### Change in volume per atom, distance to the site's neighbours and density of states near the Fermi level of point defects in crystals that contain titanium

We begin with a table of 10 point defects in crystals that contain titanium and their change in volume per atom, distance to the site's neighbours and density of states near the Fermi level. The values come from calculations with PBEsol, carried out in VASP 6.6.1.

```
crystal   crystal structure                      defect  change in volume (%)  mean distance to neighbours (Å)  DOS within 0.4 eV of the Fermi level (states/eV per atom)
Ti                   P6/mmm                    2.78% Hf                 0.812                             2.87                                                      1.131
TiCo2           cubic Laves                      25% Zr                 3.146                             2.80                                                      1.359
HfTiN                  Cmmm  Pb-doped, cell of 24 atoms                 3.417                             2.49                                                      0.520
TiMo2                  Fmmm                      25% Zr                 2.726                             2.76                                                      0.943
HfTiC2                 C2/m                      25% Nb                 1.011                             2.23                                                      0.190
Ti4As3                I-43d  Ga-doped, cell of 28 atoms                 0.065                             2.66                                                      0.728
TiMo3CN3               P3m1   O-doped, cell of 32 atoms                 0.010                             2.21                                                      0.364
Ti4AlSi3                 Pm                    8.33% Ga                 0.636                             2.60                                                      0.533
Ti3CrN4               Pm-3m  Bi-doped, cell of 32 atoms                 5.319                             2.27                                                      0.371
HfTi3Si4                 Pm                    6.25% Al                 0.772                             2.64                                                      0.403
```

There is a tendency in the table for the distance to the site's neighbours to be larger where the density of states near the Fermi level is higher. We should not read too much into this tendency. For TiCo2 with 25% Zr the density of states near the Fermi level is 1.359 states/eV per atom and for Ti with 2.78% Hf it is 1.131 states/eV per atom, so TiCo2 with 25% Zr has the higher density of states near the Fermi level. Its distance to the site's neighbours, however, is smaller, at 2.80 Å against 2.87 Å. The distance to the site's neighbours of Ti with 2.78% Hf, 2.87 Å, is the largest in the table, while that of O-doped TiMo3CN3, 2.21 Å, is the smallest. If we take the 3 crystals that contain nitrogen, their mean distance to the site's neighbours is 2.32 Å. For the remaining crystals it is 2.65 Å.